**The electron affinity, surface energy and ionisation energy of films that contain zirconium**

The table below lists the electron affinity, surface energy and ionisation energy of 9 films that contain zirconium, all calculated with PBE in GPAW.

```
crystal	crystal structure	film	electron affinity (eV)	surface energy (J/m²)	ionisation energy (eV)
ZrNbSiB(11-20)	R3m	3.4 Å	4.1	2.1	4.109
ZrO2(001)	I4_1/amd	13.5 Å	2.8	1.1	5.922
ZrTiO4(001)	P2/c	7.7 Å	3.7	1.0	6.200
ZrHfO4(010)	Cmmm	13.8 Å	3.9	0.9	7.321
BaZrS3(001)	Pnma	3.5 Å	4.1	0.8	4.796
CaZrSb2(11-20)	R-3m	8.4 Å	3.9	0.8	4.013
ZrGeO4(100)	Cmmm	6.6 Å	6.2	0.5	7.870
ZrGeTe4(110)	Cmc2_1	7.7 Å	4.3	0.5	4.747
ZrSnSe4(110)	Imma	5.4 Å	4.9	0.2	5.645
```

On the whole, crystals with a larger electron affinity have a lower surface energy, though the rule is not strict. The comparison of ZrNbSiB(11-20) with ZrTiO4(001) goes against the trend. With 4.1 eV to 3.7 eV, ZrNbSiB(11-20) has the larger electron affinity, but with 2.1 J/m² to 1.0 J/m², its surface energy is the higher of the two. The surface energy spans the range from 0.2 J/m² for ZrSnSe4(110) to 2.1 J/m² for ZrNbSiB(11-20).